**Computed values of mean nearest-neighbour distance and surface energy for films with (10-10) faces**

The following table gives calculated values for the mean nearest-neighbour distance and surface energy of 9 films with (10-10) faces. All values come from CHGNet 0.3.0 calculations performed in the chgnet package.

```
crystal	crystal structure	film	mean nearest-neighbour distance (Å)	surface energy (J/m²)
Ag(10-10)	P6_3/mmc	10.2 Å	2.8938	0.515
NbN(10-10)	NiAs type	12.8 Å	2.1834	0.746
Ti(10-10)	hcp	20.1 Å	2.8006	0.677
Mg4PBr5(10-10)	P-62m	13.6 Å	2.5866	0.067
FeSb(10-10)	NiAs type	3.4 Å	2.5671	0.760
Ni(10-10)	hcp	8.6 Å	2.4392	1.823
ZnS(10-10)	P6_3mc	11.1 Å	2.2893	0.647
ZnSe(10-10)	wurtzite	7.0 Å	2.4090	0.265
CuPt(10-10)	R-3m	5.4 Å	2.6053	1.201
```

The surface energy and the mean nearest-neighbour distance show no evident connection across these crystals. Among the crystals in the table, Ag(10-10) has the largest mean nearest-neighbour distance, at 2.8938 Å, while NbN(10-10) has the smallest, at 2.1834 Å.